For 7 sheets that contain sulfur, the table lists the layer spacing, interlayer binding energy and mean nearest-neighbour distance as computed with PET-MAD-S 1.6+D3(BJ). I ran all calculations in UPET.

| crystal | form | layer spacing (Å) | binding energy of the two layers (J/m²) | mean nearest-neighbour distance (Å) |
|---|---|---|---|---|
| WS2 | parallel, S over W | 6.1443 | 0.479 | 2.41 |
| PtS2 | parallel, S over Pt | 5.3280 | 0.457 | 2.39 |
| MoS2 | turned 180°, S over a hollow | 6.1485 | 0.441 | 2.40 |
| ZrSeS | turned 180°, S over S | 6.0659 | 0.328 | 2.61 |
| Bi2Te2S | parallel, Te over S | 10.1413 | 0.327 | 3.01 |
| GaS | turned 180°, S over a hollow | 7.6915 | 0.293 | 2.33 |
| ZrS2 | parallel, S over S | 6.3319 | 0.234 | 2.57 |

Of all entries, WS2 has the highest interlayer binding energy (0.479 J/m²) and ZrS2 the lowest (0.234 J/m²). A larger layer spacing mostly goes along with a lower interlayer binding energy in this set. An exception is found for Bi2Te2S and ZrS2: the layer spacing of Bi2Te2S is larger (10.1413 Å against 6.3319 Å), yet its interlayer binding energy is higher (0.327 J/m² against 0.234 J/m²). WS2 and ZrSeS have nearly the same layer spacing (6.1443 Å and 6.0659 Å) but clearly different interlayer binding energies (0.479 J/m² and 0.328 J/m²).